For 7 crystals that contain oxygen, the table gives the band gaps as calculated with LDA in FLEUR MaX-R8.1. Before these calculations, the structures had been relaxed with another method, PBEsol. The mean atomic mass is not a result of the calculations. It follows directly from the formula.

| crystal | mean atomic mass (u) | band gap (eV) |
|---|---|---|
| Ca3GeO (Pm-3m) | 41.77 | 0.00 |
| TiSn3O8 (Cmmm) | 44.33 | 1.72 |
| ZrTiO4 (Cmmm) | 33.85 | 2.08 |
| Al6WO12 (R-3) | 28.30 | 3.09 |
| LaCuSO (P4/nmm) | 62.63 | 1.51 |
| BaMg2O3 (Immm) | 38.99 | 3.13 |
| Ru2O3 (R-3c) | 50.03 | 0.00 |

In most cases, a crystal with a higher mean atomic mass has a smaller band gap. Against this tendency, LaCuSO has a higher mean atomic mass than Ca3GeO (62.63 u against 41.77 u) and still a larger band gap (1.51 eV against 0.00 eV).